**Maximum shift of a host atom and maximum gap near the Fermi level of gallium interstitials**

For this part of the report, 13 gallium interstitials were calculated with r2SCAN in the unnamed code, and their maximum shift of a host atom and maximum gap near the Fermi level are given in the table.

| crystal | crystal structure | defect | max. shift of a host atom (Å) | max. gap near the Fermi level (eV) |
|---|---|---|---|---|
| AlGaO3 | Cc | Ga interstitial, cell of 31 atoms | 0.2 | 2.8 |
| Sc2GaInO6 | R3 | Ga interstitial, cell of 41 atoms | 1.6 | 2.3 |
| Al2GaInN4 | Cm | Ga interstitial, cell of 33 atoms | 0.7 | 1.5 |
| Ga3InN4 | P6_3mc | Ga interstitial, cell of 49 atoms | 1.2 | 1.3 |
| GaAl3As4 | Amm2 | Ga interstitial, cell of 65 atoms | 0.2 | 1.3 |
| GaN | wurtzite | Ga interstitial, +0.75% biaxial strain in the (0001) plane, cell of 37 atoms | 0.2 | 1.3 |
| Al4GaInN6 | Cm | Ga interstitial, cell of 25 atoms | 1.2 | 0.9 |
| Al3Ga2InN6 | Pm | Ga interstitial, cell of 25 atoms | 1.4 | 0.8 |
| Y3Al2GaIn2N8 | Cm | Ga interstitial, cell of 33 atoms | 1.4 | 0.8 |
| GaSb | zinc blende | Ga interstitial, cell of 33 atoms | 0.1 | 0.5 |
| Al2Ga4P5N | C2 | Ga interstitial, cell of 37 atoms | 0.2 | 0.4 |
| Al5GaAs3P2N | Cm | Ga interstitial, cell of 37 atoms | 0.8 | 0.4 |
| Ga2SbAs | P-4m2 | Ga interstitial, cell of 33 atoms | 0.2 | 0.3 |

Across the table, the maximum gap near the Fermi level did not follow the maximum shift of a host atom in any clear way. Of all the crystals in the table, the Ga interstitial in AlGaO3 had the largest maximum gap near the Fermi level (2.8 eV), and the Ga interstitial in Ga2SbAs had the smallest maximum gap near the Fermi level (0.3 eV).